**Crystals of three elements: band gaps**

In VASP, with RS-DDH, the band gaps were calculated for 17 crystals of three elements, and the table reports the results. All calculations start from structures previously relaxed with r2SCAN. Unlike the other columns, the mean atomic mass comes from the formula rather than from the calculations.

```
crystal          structure  band gap (eV)  mean atomic mass (u)
Mg3Zn2O5              Immm            5.3                 28.37
SrCaO2              P4/nmm            5.8                 39.92
SrCaO2              P4/mmm            5.7                 39.92
AgPN2                I-42d            3.6                 41.71
InAlN2              Pmn2_1            2.4                 42.45
BaTiO3                Amm2            4.0                 46.64
AlInP2              Pmn2_1            2.2                 50.94
CuBSe2               I-42d            2.3                 58.07
Ba2Cu2O3              C2/m            4.2                 64.25
MgZn5Se6              Pmm2            2.7                 68.75
SnPbO3    cubic perovskite            3.1                 74.78
Ba2Ag2O3              C2/m            3.8                 76.91
Ba2PbO4             I4/mmm            2.9                 77.98
Ba3PtO4             I4/mmm            3.3                 83.88
MgZn5Te6              Pmm2            2.3                 93.07
InAlSb2             Pmn2_1            1.0                 96.33
NbRhPb        half-Heusler            1.0                134.34
```

The 9 crystals that contain oxygen have a mean band gap of 4.2 eV, the others one of 2.2 eV. Taken over the whole table, a smaller band gap is mostly found together with a higher mean atomic mass. With a mean atomic mass of 83.88 u, Ba3PtO4 exceeds AlInP2 (50.94 u) in this respect, yet the band gap of Ba3PtO4, 3.3 eV, is larger than that of AlInP2, 2.2 eV.